Density and volume per atom, crystals of space group P4_2/mnm

Table lists 6 crystals of space group P4_2/mnm with density and volume per atom, calculated with r2SCAN+rVV10 in the unnamed code. Mean atomic mass: taken from the formula, not computed.

```
crystal	mean atomic mass (u)	density (g/cm³)	volume per atom (Å³)
Se2C	56.65	3.16	29.8
CdO	64.20	6.39	16.7
HfO2	70.16	9.34	12.5
V8N	46.84	6.33	12.3
ZnO	40.69	5.53	12.2
BeO	12.51	2.93	7.1
```

- Where the volume per atom is larger, the mean atomic mass is mostly higher too.
- Exception: Se2C has the larger volume per atom (29.8 Å³ vs 12.5 Å³ for HfO2), but its mean atomic mass is lower (56.65 u vs 70.16 u).
- HfO2 and V8N match closely in volume per atom (12.5 Å³ vs 12.3 Å³) while differing in mean atomic mass (70.16 u vs 46.84 u).
- Se2C has the largest volume per atom in the table, 29.8 Å³. BeO has the smallest, 7.1 Å³.